The table lists maximum shift of a host atom and defect formation energy for 12 argon interstitials, all calculated with PBEsol in the unnamed code.

```
crystal,crystal structure,defect,max. shift of a host atom (Å),defect formation energy (eV)
Sc3S2,R-3m,"Ar interstitial, cell of 36 atoms",0.15,3.6
YbSi,Cmcm,"Ar interstitial, cell of 33 atoms",0.22,4.3
KBiS2,R-3m,"Ar interstitial, cell of 29 atoms",0.36,2.2
ThIrSi3,I4mm,"Ar interstitial, −2% biaxial strain in the (001) plane, cell of 26 atoms",0.39,9.5
Ag2Au7,P-31m,"Ar interstitial, cell of 28 atoms",0.42,9.0
SrPt3P,P4/nmm,"Ar interstitial, cell of 31 atoms",0.63,4.8
ZnCd2Hg3Te3S3,Cm,"Ar interstitial, cell of 37 atoms",1.00,1.7
Zn4TeSe2S,I-42m,"Ar interstitial, cell of 33 atoms",1.29,3.7
ThCu2,P6/mmm,"Ar interstitial, cell of 37 atoms",1.44,5.5
FeAs2,Pnnm,"Ar interstitial, cell of 25 atoms",1.50,8.5
CuAsS,Pnma,"Ar interstitial, cell of 25 atoms",1.96,3.2
Cd2SnS3,P-3m1,"Ar interstitial, cell of 25 atoms",2.21,3.7
```

At the top of the range in defect formation energy stood the Ar interstitial in ThIrSi3 with 9.5 eV, and at the bottom the Ar interstitial in ZnCd2Hg3Te3S3 with 1.7 eV. The data gave no sign of a clear link between maximum shift of a host atom and defect formation energy. The defects are neutral, and their energies are for atoms exchanged with the pure elements.